For 16 crystals that contain scandium I ran PET-OMat-S calculations in UPET 0.3.1. The table shows the resulting maximum zone-centre phonon frequency without LO shift and volume per atom. The mean atomic mass column comes straight from the chemical formula, not from the calculations.

```
crystal     structure  max. phonon at Γ, no LO shift (cm⁻¹)  mean atomic mass (u)  volume per atom (Å³)
ScTa2V           Pmm2                                239.04                114.45                  18.3
Y6ScAlN8         C2/m                                589.39                 44.84                  13.6
ScVSi2         Pmn2_1                                418.56                 38.02                  15.5
Sc3InN4         P-43m                                599.60                 38.21                  15.0
Sc2NiO4        I4/mmm                                775.87                 30.37                  11.2
LuScO3            R3m                                607.18                 53.58                  13.2
YScN2        I4_1/amd                                470.63                 40.47                  13.2
ScBN2             R3m                                965.92                 20.95                  10.2
Sc2AlFeO6       Fm-3m                                955.17                 26.87                  10.0
ScGeSbSe4       I-4m2                                249.27                 79.32                  25.5
Sc5InN6          C2/m                                606.90                 35.30                  11.8
YSc6InN8         C2/m                                615.69                 36.59                  12.1
ScTaO4           C2/c                                794.65                 48.32                  11.3
Sc2SiPb        Pmn2_1                                302.56                 81.30                  22.1
ScAg2          I4/mmm                                202.66                 86.90                  19.0
ScTaRu2Si2     Pmn2_1                                407.46                 80.70                  15.4
```

Of all the entries, ScBN2 comes out with the highest maximum zone-centre phonon frequency without LO shift (965.92 cm⁻¹), while the lowest maximum zone-centre phonon frequency without LO shift belongs to ScAg2 (202.66 cm⁻¹). I see a tendency for a larger volume per atom to come with a lower maximum zone-centre phonon frequency without LO shift, with a few entries that don't follow it. It doesn't hold for every pair. For Sc3InN4 I get a volume per atom of 15.0 Å³ and a maximum zone-centre phonon frequency without LO shift of 599.60 cm⁻¹, for YScN2 a volume per atom of 13.2 Å³ and a maximum zone-centre phonon frequency without LO shift of 470.63 cm⁻¹, so Sc3InN4 has the larger volume per atom but its maximum zone-centre phonon frequency without LO shift is higher. Likewise, ScGeSbSe4 has a larger volume per atom than ScAg2 (25.5 Å³ compared with 19.0 Å³), and still its maximum zone-centre phonon frequency without LO shift is higher, at 249.27 cm⁻¹ compared with 202.66 cm⁻¹. Taking only the 4 crystals that contain oxygen, the average maximum zone-centre phonon frequency without LO shift is 783.22 cm⁻¹. The remaining crystals average 472.31 cm⁻¹.